Films with (001) faces: mean nearest-neighbour distance and surface energy

I ran MEAM calculations in LAMMPS on 15 films with (001) faces to get their mean nearest-neighbour distance and surface energy. The table gives the results.

```
crystal      crystal structure    film  mean nearest-neighbour distance (Å)  surface energy (J/m²)
AlN(001)             rock salt  12.2 Å                               2.0451                   1.58
Al4Ni3(001)               C2/m   9.1 Å                               2.3700                   1.25
Ni2Cu3(001)               C2/m   4.0 Å                               2.4060                   1.80
Ni(001)                    fcc   5.2 Å                               2.4686                   1.94
Ni3Pt2(001)               C2/m   8.4 Å                               2.4831                   2.04
CoCu2(001)              I4/mmm  11.0 Å                               2.5004                   1.39
Ni4Pd(001)                C2/m  10.6 Å                               2.5035                   2.00
Ni3Pd2(001)               Immm  19.9 Å                               2.5268                   1.82
Cu2Pt(001)              I4/mmm  14.7 Å                               2.5753                   1.18
VPt2(001)                 Immm   8.4 Å                               2.6817                   2.90
Rh(001)                    fcc  17.0 Å                               2.6869                   2.91
PtMo(001)                 Pmma   9.8 Å                               2.7204                   2.14
Pd(001)                    fcc  13.6 Å                               2.7334                   1.73
Pt2Mo(001)                Immm   4.1 Å                               2.7683                   2.89
Ag(001)                    fcc  18.2 Å                               2.8575                   0.97
```

I see no clear relation between the surface energy and the mean nearest-neighbour distance in this table.